## Calculated values of density of states near the Fermi level and defect formation energy for point defects in crystals that contain manganese

The density of states near the Fermi level and defect formation energy of 17 point defects in crystals that contain manganese were computed at the PBE level with GPAW. The table below gives the results.

```
crystal     crystal structure                                              defect  DOS within 0.4 eV of the Fermi level (states/eV per atom)  defect formation energy (eV)
Mn2FeIr               Heusler                        Ir vacancy, cell of 31 atoms                                                       1.02                           2.2
MnAlFe2               Heusler                 Fe-on-Mn antisite, cell of 32 atoms                                                       0.88                           0.3
MnNi                CsCl type                 Ni-on-Mn antisite, cell of 32 atoms                                                       0.76                           0.0
LaMn2Ge2               I4/mmm                        La vacancy, cell of 24 atoms                                                       0.73                           3.9
NbMn2Al               Heusler                        Mn vacancy, cell of 31 atoms                                                       0.72                           1.3
CaMnSi                 P4/nmm                 Si-on-Mn antisite, cell of 24 atoms                                                       0.68                           0.4
MnZn                CsCl type                        Zn vacancy, cell of 31 atoms                                                       0.59                           1.3
Mn2ZnSe4               spinel                 Mn-on-Zn antisite, cell of 28 atoms                                                       0.48                           0.6
Mn2Al2GaGe               P4mm                        Ga vacancy, cell of 23 atoms                                                       0.48                           2.3
MnAl4Cu                  I422                        Cu vacancy, cell of 23 atoms                                                       0.44                           0.8
MnCuAs                 P4/nmm                        As vacancy, cell of 23 atoms                                                       0.44                           1.9
Mn2CoCuSb2                R3m          Mn vacancy (4-fold site), cell of 23 atoms                                                       0.43                           0.2
MnGa4                   Im-3m                   Ga interstitial, cell of 31 atoms                                                       0.40                           1.7
MnB2                   P6/mmm                        Mn vacancy, cell of 23 atoms                                                       0.34                           0.1
MnAuSn           half-Heusler                 Sn-on-Mn antisite, cell of 24 atoms                                                       0.33                           0.2
Ta4MnS8              P6_3/mmc   Mn-on-Ta antisite (site 2 of 2), cell of 26 atoms                                                       0.27                           2.0
HfMnBe24                 C2/m  Hf-on-Be antisite (site 6 of 10), cell of 26 atoms                                                       0.21                           0.6
```

No clear relation between the defect formation energy and the density of states near the Fermi level appeared in this table. Of all entries, the La vacancy in LaMn2Ge2 gave the highest defect formation energy (3.9 eV) and the Ni-on-Mn antisite in MnNi the lowest (0.0 eV). Each defect was neutral. Its energy was referenced to the pure elements, with which atoms were exchanged.